Calculated values of distance to the site's neighbours and maximum atomic spin moment across copper-doped crystals

The table below lists the calculated distance to the site's neighbours and maximum atomic spin moment of 8 copper-doped crystals. All values were obtained with PBEsol in the unnamed plane-wave code.

```
crystal       crystal structure                      defect  mean distance to neighbours (Å)  max. spin moment of an atom (μB)
BiFeO3                      R3c  Cu-doped, cell of 40 atoms                             2.06                             3.513
Zn2CdO3                    Imm2  Cu-doped, cell of 30 atoms                             1.96                             0.568
Mn2Fe2CoNi11               Pmmm  Cu-doped, cell of 32 atoms                             2.47                             3.039
BaNiO2                     Cmcm  Cu-doped, cell of 32 atoms                             1.98                             0.421
MnGa4                     Im-3m  Cu-doped, cell of 30 atoms                             2.46                             0.853
MgZn2O3                      Cm  Cu-doped, cell of 36 atoms                             1.98                             0.569
ZnCdO2                     P3m1  Cu-doped, cell of 36 atoms                             2.00                             0.560
FeAu7                    I4/mmm  Cu-doped, cell of 32 atoms                             2.86                             3.128
```

As a rule, though not without exceptions, a larger distance to the site's neighbours goes along with a larger maximum atomic spin moment in this set. Compare Cu-doped Mn2Fe2CoNi11 with Cu-doped BiFeO3. The distance to the site's neighbours is larger for Cu-doped Mn2Fe2CoNi11 (2.47 Å against 2.06 Å), but the maximum atomic spin moment of Cu-doped Mn2Fe2CoNi11 is smaller (3.039 μB against 3.513 μB).

Among these crystals, Cu-doped FeAu7 has the largest distance to the site's neighbours at 2.86 Å, while Cu-doped Zn2CdO3 has the smallest at 1.96 Å. With an almost equal distance to the site's neighbours, 2.47 Å for Cu-doped Mn2Fe2CoNi11 and 2.46 Å for Cu-doped MnGa4, the two crystals still differ clearly in their maximum atomic spin moment: 3.039 μB against 0.853 μB. The mean distance to the site's neighbours is 2.00 Å among the 5 crystals that contain oxygen and 2.60 Å among the rest.